# Calculated minimum direct gaps of crystals of four elements

We calculated the minimum direct gaps of 10 crystals of four elements with LDA, using FLEUR, and collected the results in the table. The structures themselves were relaxed with PBE, not with the method used for the values. The formula alone determines the mean atomic mass, so that column is not a result of the calculations.

| crystal | structure | minimum direct gap (eV) | mean atomic mass (u) |
|---|---|---|---|
| LaYAl2O6 | I-42m | 3.58 | 37.78 |
| CaZr2PbO6 | P4/mmm | 2.78 | 52.57 |
| ZrTiPb2O6 | R3m | 2.73 | 64.95 |
| Ba2ScNbO6 | Fm-3m | 2.63 | 50.85 |
| BaSrTi2O6 | Pm | 2.50 | 41.67 |
| KZr2BiO6 | P4/mmm | 2.46 | 52.65 |
| Ca4TeCI2 | C2/m | 0.98 | 69.22 |
| CsAu3SbCl | P3m1 | 0.82 | 146.84 |
| Sr2TiPbO6 | P4/mmm | 0.72 | 52.63 |
| MgCdCo4O8 | F-43m | 0.36 | 35.75 |

Start with the extremes: the minimum direct gap is largest for LaYAl2O6, at 3.58 eV, and smallest for MgCdCo4O8, at 0.36 eV. There is no clear tendency between minimum direct gap and mean atomic mass among these crystals. The 3 crystals that contain zirconium have a mean minimum direct gap of 2.66 eV, the others one of 1.66 eV.